## Calculated maximum shift of a host atom and defect formation energy of point defects in crystals that contain barium

The 13 point defects in crystals that contain barium in the table below were treated with PBEsol in VASP, and their calculated maximum shift of a host atom and defect formation energy are listed.

```
crystal     crystal structure                                             defect  max. shift of a host atom (Å)  defect formation energy (eV)
Ba2CuHgO4              P4/mmm                   O interstitial, cell of 33 atoms                          0.208                           0.0
BaSrPt2As2              P-3m1                Ba-on-Sr antisite, cell of 24 atoms                          0.090                           0.3
Ba2SO                    R-3m                        O vacancy, cell of 27 atoms                          0.186                           5.4
Ba3ZrSn2O9             P4/mmm  Zr-on-Ba antisite (site 1 of 2), cell of 30 atoms                          1.154                           1.9
BaF2                 fluorite                  Li interstitial, cell of 25 atoms                          0.405                           1.9
Ba2TiSnO6               Fm-3m                Sn-on-Ti antisite, cell of 40 atoms                          0.058                           4.8
BaAu2                  P6/mmm                       Ba vacancy, cell of 35 atoms                          0.075                           3.5
Ba3HfPb2O9             P4/mmm         Ba vacancy (site 1 of 2), cell of 29 atoms                          0.238                           9.0
Ba2HfTiO6                Amm2                       Ba vacancy, cell of 29 atoms                          0.100                           8.9
Ba2ZrHfO6              P4/mmm                Zr-on-Ba antisite, cell of 30 atoms                          0.439                           3.9
BaSi6N8O                 Imm2         Si vacancy (next to 4 N), cell of 31 atoms                          0.454                          11.8
BaSrTi2O6                P4mm         Ti vacancy (site 1 of 2), cell of 29 atoms                          0.294                          14.9
BaNiSe2                  R-3m                       Ni vacancy, cell of 31 atoms                          0.196                           0.8
```

At 14.9 eV, the defect formation energy of the Ti vacancy in BaSrTi2O6 is the highest in the set. The lowest value, 0.0 eV, belongs to the O interstitial in Ba2CuHgO4. The data show no consistent trend linking the defect formation energy to the maximum shift of a host atom. Of the crystals in the table, 3 contain titanium. Their mean defect formation energy is 9.5 eV, whereas the remaining crystals average 3.9 eV.

The defects are neutral, and their energies are for atoms exchanged with the pure elements.